A table of Young's modulus, volume per atom and elastic constant C44 for elemental crystals

The table lists the Young's modulus, volume per atom and elastic constant C44 of 6 elemental crystals, calculated with vdW-DF2 in SIESTA 5.4.2.

\begin{tabular}{lrrrr}
\hline
crystal & structure & Young's modulus (GPa) & volume per atom (Å³) & C44 (GPa) \\
\hline
Sr & bcc & 28.8 & 51.03 & 17.4 \\
Mg & hcp & 48.8 & 22.86 & 19.9 \\
Si & diamond & 143.3 & 21.66 & 72.8 \\
Li & fcc & 15.4 & 19.15 & 13.5 \\
Ta & bcc & 147.4 & 19.07 & 62.6 \\
W & bcc & 348.4 & 16.98 & 130.8 \\
\hline
\end{tabular}

The largest volume per atom belongs to Sr, at 51.03 Å³, while W has the smallest, at 16.98 Å³. Crystals with a higher Young's modulus mostly have a smaller volume per atom. An exception is Mg, whose Young's modulus of 48.8 GPa is higher than that of Li (15.4 GPa), while its volume per atom, 22.86 Å³, is larger than that of Li, 19.15 Å³.